## Formation energy, volume per atom and density computed for crystals that contain silicon

Calculations with PBE in VASP 6.6.1 were carried out for 14 crystals that contain silicon, and the resulting formation energy, volume per atom and density are tabulated below. Values of the mean atomic mass derive from the formula rather than from the calculations.

| crystal | structure | formation energy (eV/atom) | mean atomic mass (u) | volume per atom (Å³) | density (g/cm³) |
|---|---|---|---|---|---|
| La2AlPt4Si2Ge | P4mm | -1.075 | 121 | 19.15 | 10.528 |
| TaW3Si8 | C2/m | -0.354 | 80 | 13.93 | 9.505 |
| Co3NiSi3Ge | R3 | -0.459 | 49 | 11.40 | 7.147 |
| Si5GePb2 | Cm | 0.300 | 78 | 25.32 | 5.143 |
| TiCo2Mo2Si3 | Cmcm | -0.575 | 55 | 13.23 | 6.931 |
| VW2Si4Ge2 | Fmmm | -0.238 | 75 | 14.03 | 8.893 |
| Nb5Si3 | I4/mcm | -0.692 | 69 | 16.20 | 7.032 |
| Ni5Ir3Si6Ge2 | Pm | -0.500 | 74 | 13.61 | 9.028 |
| Mg6SiSn2 | Immm | -0.166 | 46 | 24.61 | 3.084 |
| Zr3HfSi8 | Amm2 | -0.639 | 56 | 16.70 | 5.610 |
| SiSe2 | Fdd2 | -0.437 | 62 | 31.63 | 3.255 |
| SiGe2PbO8 | P3 | -1.593 | 42 | 19.37 | 3.632 |
| NiPd2Si6 | I4/mmm | -0.242 | 49 | 15.36 | 5.286 |
| HfTi3Si4 | Pmn2_1 | -0.770 | 54 | 15.52 | 5.811 |

The volume per atom mostly decreases as the density increases. This does not hold for La2AlPt4Si2Ge and TiCo2Mo2Si3. The density of La2AlPt4Si2Ge is higher, 10.528 g/cm³ against 6.931 g/cm³, while its volume per atom is larger, 19.15 Å³ against 13.23 Å³. A mean atomic mass of 121 u is found for La2AlPt4Si2Ge, compared with 55 u for TiCo2Mo2Si3. This difference outweighs the larger volume per atom of La2AlPt4Si2Ge, and so La2AlPt4Si2Ge is the denser of the two. The tendency is likewise not followed by TaW3Si8 when compared with Co3NiSi3Ge. With 9.505 g/cm³ against 7.147 g/cm³, the density of TaW3Si8 is higher, while its volume per atom of 13.93 Å³ is larger than the volume per atom of 11.40 Å³ found for Co3NiSi3Ge. Although more volume per atom is found for TaW3Si8 than for Co3NiSi3Ge, the density of TaW3Si8 is higher. The mean atomic mass accounts for this, at 80 u for TaW3Si8 and 49 u for Co3NiSi3Ge. The 3 crystals that contain nickel have a mean volume per atom of 13.46 Å³, the others one of 19.06 Å³.